This entry recorded the volume per atom, band gap and Debye temperature of 16 crystals that contain sulfur. All values were calculated at the r2SCAN level with VASP.

| crystal | structure | volume per atom (Å³) | band gap (eV) | elastic Debye temperature (K) |
|---|---|---|---|---|
| ScS | rock salt | 17.757 | 0.00 | 509.94 |
| BaS2 | C2/c | 29.736 | 2.01 | 212.35 |
| MgS2 | C2/m | 20.390 | 1.40 | 362.89 |
| PdSnS | Pca2_1 | 19.622 | 0.27 | 325.39 |
| ZrS2 | Fd-3m | 23.830 | 0.79 | 330.50 |
| Hf2SN2 | P-3m1 | 14.120 | 1.19 | 416.28 |
| GeS | rock salt | 19.606 | 0.00 | 420.32 |
| InS | Pnnm | 24.866 | 1.83 | 227.08 |
| InTlAg2S4 | I-4 | 25.130 | 0.23 | 182.72 |
| Ca4Se3S | Pm-3m | 25.451 | 2.60 | 353.04 |
| ScMn3S4 | Pm-3m | 17.589 | 0.00 | 453.69 |
| HfS2 | Pca2_1 | 19.628 | 1.49 | 336.75 |
| HfS2 | Fd-3m | 22.952 | 0.95 | 276.67 |
| CsGaS2 | C2/c | 31.502 | 3.76 | 160.18 |
| Mg4Te3S | Cm | 30.570 | 2.45 | 219.98 |
| Au2S | Pn-3m | 24.478 | 2.44 | 74.05 |

- Crystals with a larger volume per atom tended to have a lower Debye temperature.
- Compared with HfS2 (Fd-3m), Ca4Se3S had a larger volume per atom, 25.451 Å³ against 22.952 Å³, but a higher Debye temperature, 353.04 K against 276.67 K, contrary to the tendency.
- The tendency did not hold for Mg4Te3S and Au2S either. Of the two, Mg4Te3S had the larger volume per atom (30.570 Å³, against 24.478 Å³ for Au2S), and yet the Debye temperature of Mg4Te3S, 219.98 K, was higher than the 74.05 K of Au2S.
- The highest Debye temperature was calculated for ScS, at 509.94 K, and the lowest Debye temperature for Au2S, at 74.05 K.